**Crystals that contain lithium: elastic constant C11, density and elastic constant C44**

Calculations with PBEsol in VASP 6.6.1 give the elastic constant C11, density and elastic constant C44 shown here. The set holds 13 crystals that contain lithium.

| crystal | C11 (GPa) | density (g/cm³) | C44 (GPa) |
|---|---|---|---|
| LiIn2Ru (Heusler) | 137.6 | 8.4 | 77.4 |
| LiAl (Fd-3m) | 72.6 | 1.8 | 57.3 |
| Li3N (P6_3/mmc) | 135.1 | 1.7 | 43.8 |
| LiCd (Fd-3m) | 49.1 | 5.5 | 36.5 |
| NaLi2LaSb2 (P-3m1) | 92.0 | 4.9 | 36.0 |
| NaLi2LaBi2 (P-3m1) | 82.7 | 6.5 | 32.1 |
| NaLiS (P6_3/mmc) | 85.6 | 2.0 | 25.5 |
| CaLi4MgSi2 (R3m) | 88.2 | 1.7 | 21.6 |
| LiAlTe2 (I-42d) | 41.4 | 4.1 | 18.5 |
| Li3Ag (P6_3/mmc) | 44.7 | 3.3 | 13.5 |
| BaLi4N2 (I4_1/amd) | 117.6 | 3.1 | 10.3 |
| Li3SbTe3S (R3m) | 10.1 | 3.5 | 5.5 |
| LiAuSe (P4/mmm) | 23.4 | 7.0 | 1.0 |

By elastic constant C11, LiIn2Ru and Li3N are almost equal (137.6 GPa and 135.1 GPa). By density, they are not: 8.4 g/cm³ against 1.7 g/cm³. No clear link between elastic constant C11 and density appears here.